The numbers below are calculated, not measured. They give ionisation energy and surface energy for 7 films with (10-10) faces that contain bromine, from r2SCAN runs in VASP 6.6.1.

```
crystal,crystal structure,film,ionisation energy (eV),surface energy (J/m²)
CsCaBr3(10-10),P6_3/mmc,20.0 Å,6.4,0.083
Cs2MgCdBr6(10-10),P-3m1,13.1 Å,6.1,0.103
CsCdBr3(10-10),P6_3/mmc,6.6 Å,6.1,0.099
KAgBr2(10-10),P-3m1,14.7 Å,5.7,0.165
Mg4PBr5(10-10),P-62m,20.4 Å,5.7,0.131
Cs3BrCl2(10-10),P-3m1,8.6 Å,5.4,0.288
Cs2ScCoBr6(10-10),P-3m1,13.1 Å,3.5,0.117
```

Crystals with a higher ionisation energy mostly have a lower surface energy. It's a tendency, not a rule. Cs2ScCoBr6(10-10) and KAgBr2(10-10) are a counterexample. With 5.7 eV against 3.5 eV, KAgBr2(10-10) has the higher ionisation energy. But its surface energy is higher: 0.165 J/m², against 0.117 J/m² for Cs2ScCoBr6(10-10). The ionisation energy ranges from 3.5 eV for Cs2ScCoBr6(10-10) to 6.4 eV for CsCaBr3(10-10).